We calculated density of states near the Fermi level and mean nearest-neighbour distance for 9 crystals that contain tantalum with PBE in VASP 6.6.1, and the results are collected in the table below.

```
crystal,structure,DOS within 0.2 eV of the Fermi level (states/eV per atom),mean nearest-neighbour distance (Å)
Ta2WN3,P-6,0.39,2.08
TaVWC3,Imm2,0.52,2.15
HfTaWC3,I4mm,0.34,2.23
Ta2SiPb,Pmn2_1,0.53,2.58
HfTaMo2Si4,Pmmm,0.58,2.59
ScTaGe4,F222,0.37,2.70
TaPd,P4/nmm,0.55,2.72
TiTa2W2,Cm,1.10,2.76
TaNb2,Fmmm,1.46,2.87
```

The mean nearest-neighbour distance is largest for TaNb2, at 2.87 Å, and smallest for Ta2WN3, at 2.08 Å. In most cases a higher density of states near the Fermi level goes along with a larger mean nearest-neighbour distance.

Ta2WN3 goes against this: its density of states near the Fermi level is higher than that of HfTaWC3 (0.39 states/eV per atom against 0.34 states/eV per atom), yet its mean nearest-neighbour distance is smaller (2.08 Å against 2.23 Å). For TaVWC3 and Ta2SiPb the density of states near the Fermi level is almost equal (0.52 states/eV per atom vs. 0.53 states/eV per atom), whereas the mean nearest-neighbour distance is clearly different (2.15 Å vs. 2.58 Å).